This brief collects calculated values of elastic constant C44, Poisson's ratio and shear modulus for 13 crystals that contain indium. All calculations were done with PET-OMAD-S+D3(BJ) in UPET 0.3.1.

```
crystal       structure  C44 (GPa)  Poisson's ratio  shear modulus (GPa)
Al5InP6            P3m1      34.49             0.30                 39.6
Sc2AlInN4          P3m1      50.11             0.37                 41.8
Ga2InSb3           P3m1      19.94             0.30                 22.9
In4GeBi2Te        I-42m      16.22             0.35                 13.2
ScInN2             P3m1      43.87             0.36                 43.7
In2AsP            P-4m2      37.81             0.31                 27.8
Y2Al3In3N8         R-3m     109.63             0.27                108.6
In7Sb2As5           R3m      20.37             0.32                 22.6
GaInSb2           P-4m2      30.80             0.30                 23.2
InCd2AgSe4        I-42m      19.93             0.39                 13.5
InSb        zinc blende      27.26             0.27                 20.5
NaInCd2Se4        I-42m      12.37             0.41                  8.6
YGaIn4N6          P-3m1      91.83             0.29                 87.2
```

The shear modulus is highest for Y2Al3In3N8 and lowest for NaInCd2Se4, with values of 108.6 GPa and 8.6 GPa. Crystals with a higher shear modulus tend to have a higher elastic constant C44 as well. The trend does not hold for Ga2InSb3 and InSb. Although Ga2InSb3 has a higher shear modulus (22.9 GPa versus 20.5 GPa), its elastic constant C44 is lower, at 19.94 GPa compared with 27.26 GPa. Of the crystals listed, 4 contain nitrogen. Their mean shear modulus is 70.3 GPa, compared with 21.3 GPa for the others.